The table lists formation energy, volume per atom and density of states near the Fermi level for 7 crystals that contain lanthanum. All values were calculated with RPBE in SIESTA.

\begin{tabular}{lrrr}
\hline
crystal & formation energy (eV/atom) & volume per atom (Å³) & DOS within 0.2 eV of the Fermi level (states/eV per atom) \\
\hline
La2FeBiO6 (P-6m2) & -2.231 & 17.0 & 0.259 \\
LaAlAu3Si (P2/m) & -0.522 & 20.4 & 0.378 \\
LaAlGaAu3 (P2/m) & -0.599 & 21.0 & 0.452 \\
La2InRh2 (P4/mbm) & -0.692 & 24.4 & 0.639 \\
La2CdRh2 (P4/mbm) & -0.643 & 24.3 & 0.753 \\
La2GaCd (Amm2) & -0.395 & 30.7 & 1.120 \\
La2CdGe (Amm2) & -0.545 & 30.8 & 1.183 \\
\hline
\end{tabular}

As a rule, the volume per atom is larger in crystals whose density of states near the Fermi level is higher. La2CdRh2 and La2InRh2 are an example of an exception. Although the density of states near the Fermi level of La2CdRh2 is higher, at 0.753 states/eV per atom against 0.639 states/eV per atom, its volume per atom is smaller, at 24.3 Å³ against 24.4 Å³. The density of states near the Fermi level ranges from 0.259 states/eV per atom for La2FeBiO6 to 1.183 states/eV per atom for La2CdGe.